In the table, calculated values of the band gaps are given for 9 crystals that contain tin. The calculations were performed with GPAW 26.7.0 at the GLLB-SC level. The calculations were based on structures relaxed in advance with PBEsol. The column for the mean atomic mass is given by the formula and does not depend on the calculations.

```
crystal             mean atomic mass (u)  band gap (eV)
RbKSn2O3 (R-3m)                     58.6           2.25
CdSnO3 (Pnma)                       55.8           2.69
GeSnC2 (Cm)                         53.8           2.74
Si2SnC3 (Cmc2_1)                    35.2           3.92
WSnO5 (I4mm)                        54.6           4.37
Ba2ZrSnO6 (P4/mmm)                  58.1           4.68
Ba2TiSnO6 (Fm-3m)                   53.7           5.12
Si3SnO8 (C2/m)                      27.6           5.98
Ti2SnO6 (C222)                      34.5           6.36
```

A tendency is observed for the mean atomic mass to be lower where the band gap is larger. Not every pair fits. For Ba2ZrSnO6 the band gap is 4.68 eV and the mean atomic mass is 58.1 u. For GeSnC2 they are 2.74 eV and 53.8 u. The mean atomic mass of Ba2ZrSnO6 is higher, although its band gap is larger. The band gap ranges from 2.25 eV for RbKSn2O3 to 6.36 eV for Ti2SnO6.